## The change in volume per atom and distance to the site's neighbours of point defects in crystals that contain niobium

The table below lists the change in volume per atom and distance to the site's neighbours of 18 point defects in crystals that contain niobium, as calculated with PBE in VASP.

```
crystal,crystal structure,defect,change in volume (%),mean distance to neighbours (Å)
NbWSi4,C2/m,8.33% Ga,1.170,2.6940
Nb2BiSbS4,P-3m1,"P-doped, cell of 32 atoms",0.123,2.4887
TaNbCN,P3m1,"11.1% O, −0.5% biaxial strain in the (0001) plane",0.387,2.2893
NaLiNb2O6,R3,"W-doped, cell of 40 atoms",-0.543,1.9142
Nb6AsP5,C2,5.56% Ti,-0.088,2.5415
Nb4AlC3,P6_3/mmc,25% Zn,-0.132,3.0107
Ta2Nb3CN4,P3m1,"O-doped, cell of 40 atoms",-0.232,2.2648
Nb8N5,Cmmm,"W-doped, cell of 26 atoms",-0.656,2.1379
Zr4NbN5,C2/m,10% O,0.372,2.3803
NbCo3,P6_3/mmc,"W-doped, cell of 24 atoms",-0.658,2.5633
NbAsP,C2/m,25% W,-1.648,2.6520
Ta2Nb3N5,Amm2,20% C,0.956,2.2396
Ta2Nb2AsP3,C2,12.5% Hf,0.768,2.6069
LiNbO3,R3c,"Hf-doped, cell of 40 atoms",0.999,2.0390
Ta3Nb3As2P4,Cm,16.7% Hf,1.033,2.6104
TaNbW2,P2/m,12.5% Zr,0.568,2.8407
NbAl10W,P312,2.5% Cd,1.058,2.8993
NbAlFe2,Heusler,"Mo-doped, cell of 32 atoms",-0.483,2.5214
```

- The largest change in volume per atom in the table belongs to NbWSi4 with 8.33% Ga, at 1.170 %, and the smallest to NbAsP with 25% W, at −1.648 %.
- There is no obvious connection here between change in volume per atom and distance to the site's neighbours.
- Dividing the table into the 3 crystals that contain tungsten and those that do not gives mean change in volume per atom values of 0.932 % and 0.013 % respectively.